The table below lists the mean nearest-neighbour distance and ionisation energy of 12 films with (100) faces that contain phosphorus. All values were calculated with PBE in Quantum ESPRESSO 7.5.

| crystal | crystal structure | film | mean nearest-neighbour distance (Å) | ionisation energy (eV) |
|---|---|---|---|---|
| AlPO4(100) | I-4 | 10.2 Å | 1.59 | 8.37 |
| MnPBr(100) | Pca2_1 | 11.7 Å | 2.31 | 6.03 |
| Al2Ga3P5(100) | I-4m2 | 3.9 Å | 2.31 | 5.79 |
| VPO4(100) | I-4 | 5.2 Å | 1.61 | 5.64 |
| Al5As2P3(100) | Imm2 | 7.9 Å | 2.37 | 5.59 |
| AlGa4P5(100) | Imm2 | 7.8 Å | 2.35 | 5.46 |
| Ga2In3P5(100) | I-4m2 | 4.1 Å | 2.41 | 5.33 |
| Ga4In2AsP4N(100) | – | 8 Å, N at the surface | 2.28 | 5.18 |
| In5As2P3(100) | I-4m2 | 4.3 Å | 2.55 | 5.16 |
| In3SbAsP(100) | – | 9 Å, As at the surface | 2.65 | 4.69 |
| AlIn4P5(100) | I-4 | 9.3 Å | 2.50 | 4.39 |
| SrZnPF(100) | – | 8 Å, Zn at the surface | 2.40 | 3.87 |

At the top end, the ionisation energy of AlPO4(100) was 8.37 eV. At the bottom end was SrZnPF(100), with an ionisation energy of 3.87 eV. I found that a larger mean nearest-neighbour distance usually went together with a lower ionisation energy. The trend was broken by Al5As2P3(100) and Ga4In2AsP4N(100): although the mean nearest-neighbour distance of Al5As2P3(100) (2.37 Å) was larger than that of Ga4In2AsP4N(100) (2.28 Å), its ionisation energy (5.59 eV) was higher than that of Ga4In2AsP4N(100) (5.18 eV).